**Crystals that contain manganese: degree of spin polarisation near the Fermi level and net spin moment per atom**

We calculated the degree of spin polarisation near the Fermi level and net spin moment per atom of 10 crystals that contain manganese with PBE. The calculations used CP2K. The table gives the results. The crystal structures were relaxed with LDA beforehand. The mean atomic mass is not a calculated result. It follows from the formula.

```json
[
  {"crystal": "Mn2CrGaN", "structure": "P4/mmm", "mean atomic mass (u)": 49.1, "degree of spin polarisation (%)": 13.1, "net moment per atom (μB)": 0.45},
  {"crystal": "MnAl2Ni", "structure": "P4/mmm", "mean atomic mass (u)": 41.9, "degree of spin polarisation (%)": 24.9, "net moment per atom (μB)": 0.51},
  {"crystal": "MnPt3", "structure": "Cu3Au type", "mean atomic mass (u)": 160.0, "degree of spin polarisation (%)": 27.3, "net moment per atom (μB)": 1.06},
  {"crystal": "Mn6ZnGaN2", "structure": "Fm-3m", "mean atomic mass (u)": 49.3, "degree of spin polarisation (%)": 30.4, "net moment per atom (μB)": 0.72},
  {"crystal": "Mn2SeO", "structure": "I-4m2", "mean atomic mass (u)": 51.2, "degree of spin polarisation (%)": 33.6, "net moment per atom (μB)": 1.68},
  {"crystal": "MnW3", "structure": "R-3m", "mean atomic mass (u)": 151.6, "degree of spin polarisation (%)": 39.9, "net moment per atom (μB)": 0.35},
  {"crystal": "MnZn2Ni", "structure": "P4/mmm", "mean atomic mass (u)": 61.1, "degree of spin polarisation (%)": 41.2, "net moment per atom (μB)": 0.70},
  {"crystal": "MnFe2NiB4", "structure": "Pm", "mean atomic mass (u)": 33.6, "degree of spin polarisation (%)": 44.6, "net moment per atom (μB)": 0.41},
  {"crystal": "Ba2TiMnO6", "structure": "P4/mmm", "mean atomic mass (u)": 47.3, "degree of spin polarisation (%)": 93.5, "net moment per atom (μB)": 0.30},
  {"crystal": "Mn2Co4GeSb", "structure": "R-3m", "mean atomic mass (u)": 67.5, "degree of spin polarisation (%)": 94.3, "net moment per atom (μB)": 1.37}
]
```

Mn2Co4GeSb has the highest degree of spin polarisation near the Fermi level, 94.3 %. Mn2CrGaN has the lowest degree of spin polarisation near the Fermi level, 13.1 %. Net spin moment per atom and degree of spin polarisation near the Fermi level vary without a clear pattern across the table. These calculations do not show whether all of these crystals can be made. Some exist only on paper.